The table below lists the maximum zone-centre phonon frequency without LO shift and volume per atom of 11 crystals of space group Pm, all calculated with PET-OMat-S in UPET 0.3.1.

| crystal | max. phonon at Γ, no LO shift (cm⁻¹) | volume per atom (Å³) |
|---|---|---|
| AlFe3AuB7 | 828.67 | 9.4 |
| Ti3CoNi4Si4 | 446.76 | 12.7 |
| Fe3Ni5PdPt3 | 243.24 | 12.8 |
| Al4Ni3Pt | 376.10 | 13.0 |
| PdPtSi2 | 395.02 | 15.2 |
| Pd4Si3Ge | 351.60 | 15.5 |
| NiPtIr2Ge4 | 262.56 | 15.7 |
| Zr2TiPdSi4 | 397.09 | 16.3 |
| Cu3Au2PdSn2 | 183.27 | 16.6 |
| AgAuPdSn | 156.32 | 18.4 |
| Bi3Sb | 128.58 | 35.6 |

On the whole, the maximum zone-centre phonon frequency without LO shift and the volume per atom move in opposite directions: where the maximum zone-centre phonon frequency without LO shift is higher, the volume per atom is usually smaller. The tendency does not hold everywhere. Compared with Fe3Ni5PdPt3, Zr2TiPdSi4 has a higher maximum zone-centre phonon frequency without LO shift (397.09 cm⁻¹ against 243.24 cm⁻¹) but a larger volume per atom (16.3 Å³ against 12.8 Å³). The largest volume per atom belongs to Bi3Sb (35.6 Å³), while AlFe3AuB7 has the smallest (9.4 Å³).